### Electron affinity, ionisation energy and band gap in a set of films that contain arsenic

What follows is a table of electron affinity, ionisation energy and band gap for 8 films that contain arsenic, computed with LDA in CP2K. The crystal structures had been relaxed with PBE before these calculations.

```
crystal,crystal structure,film,electron affinity (eV),ionisation energy (eV),band gap (eV)
GaInSbAs(100),Pmm2,15.3 Å,4.457,4.66,0.21
Al2Ga4Sb4AsP(010),–,"9 Å, P at the surface",4.247,4.84,0.60
Al3In3Sb2AsP3(10-10),P31m,18.9 Å,4.245,4.60,0.35
GaAs(110),zinc blende,10.2 Å,4.239,4.98,0.74
Ga2In3As4P(100),Imm2,8.4 Å,4.221,5.01,0.79
Al2Ga2AsP3(11-20),R3m,3.9 Å,3.928,5.87,1.95
In5Sb2As2P(11-20),R3m,4.5 Å,3.924,5.20,1.28
Ga5As2P3(11-20),R3m,4.0 Å,3.872,5.57,1.70
```

Mostly, the crystals with a larger electron affinity show a smaller band gap. Compare Al2Ga4Sb4AsP(010) with Al3In3Sb2AsP3(10-10): Al2Ga4Sb4AsP(010) has the larger electron affinity, 4.247 eV against 4.245 eV, while its band gap of 0.60 eV is larger than the 0.35 eV of Al3In3Sb2AsP3(10-10). For Ga5As2P3(11-20) the electron affinity is 3.872 eV, the smallest in the set, whereas GaInSbAs(100) reaches 4.457 eV, the largest.